Calculated electron affinity and ionisation energy of films with (110) faces

For 6 films with (110) faces, the electron affinity and ionisation energy were calculated with PBEsol, using GPAW, and the results are collected in the following table.

| crystal | crystal structure | film | electron affinity (eV) | ionisation energy (eV) |
|---|---|---|---|---|
| TiS2(110) | I-42d | 5.7 Å | 5.4 | 6.43 |
| C(110) | diamond | 3.8 Å, H-capped | 1.1 | 3.84 |
| ScPdSb(110) | – | 9 Å, Sb at the surface | 3.8 | 3.88 |
| Sr2Si(110) | Pnma | 8.6 Å | 2.5 | 2.52 |
| TiSnS4(110) | Imma | 10.0 Å | 5.4 | 6.17 |
| GaInTl2Se4(110) | P2/m | 17.0 Å | 4.5 | 4.67 |

The highest ionisation energy in the table is found for TiS2(110), at 6.43 eV, and the lowest ionisation energy for Sr2Si(110), at 2.52 eV. A tendency can be seen in the table: where the ionisation energy is higher, the electron affinity is usually larger too. Exceptions do occur. For C(110), an ionisation energy of 3.84 eV is found together with an electron affinity of 1.1 eV, and for Sr2Si(110), an ionisation energy of 2.52 eV together with an electron affinity of 2.5 eV. Thus C(110) has the higher ionisation energy, but its electron affinity is smaller. Although the ionisation energy is almost equal for C(110) (3.84 eV) and ScPdSb(110) (3.88 eV), a clear difference in electron affinity is found, 1.1 eV compared with 3.8 eV.